Elastic constant C11, elastic constant C44 and phonon-limited resistivity at 300 K across crystals of the CsCl type

This table covers 15 crystals of the CsCl type. It shows elastic constant C11, elastic constant C44 and phonon-limited resistivity at 300 K. These were computed with PBEsol, using the unnamed plane-wave code.

```
crystal  C11 (GPa)  C44 (GPa)  resistivity from phonons at 300 K (μΩ cm)
LaMg          48.2         39                                         41
LiLu          52.9         32                                         29
LiAg          53.6         35                                          7
YMg           54.1         40                                         47
MgSc          66.8         56                                         27
MgAu         109.6         58                                          6
InPd         157.2         57                                         12
GaNi         198.1         95                                         11
CuPd         208.8        106                                          4
GaCo         248.6        123                                          7
TaNb         273.4         47                                         14
AlIr         329.0        139                                          3
ZrOs         386.8         96                                          4
HfRu         399.7         86                                          6
RuSi         545.6         89                                          4
```

The highest phonon-limited resistivity at 300 K in the table belongs to YMg. The lowest belongs to AlIr. Sort the crystals by phonon-limited resistivity at 300 K. The elastic constant C44 then mostly falls along the list. So a higher phonon-limited resistivity at 300 K tends to go with a lower elastic constant C44. MgSc and LiAg are one exception. The phonon-limited resistivity at 300 K of MgSc is higher (27 μΩ cm against 7 μΩ cm). But its elastic constant C44 is higher (56 GPa against 35 GPa). For the 4 crystals that contain magnesium, the mean phonon-limited resistivity at 300 K comes to 30 μΩ cm. For all other crystals, it comes to 9 μΩ cm.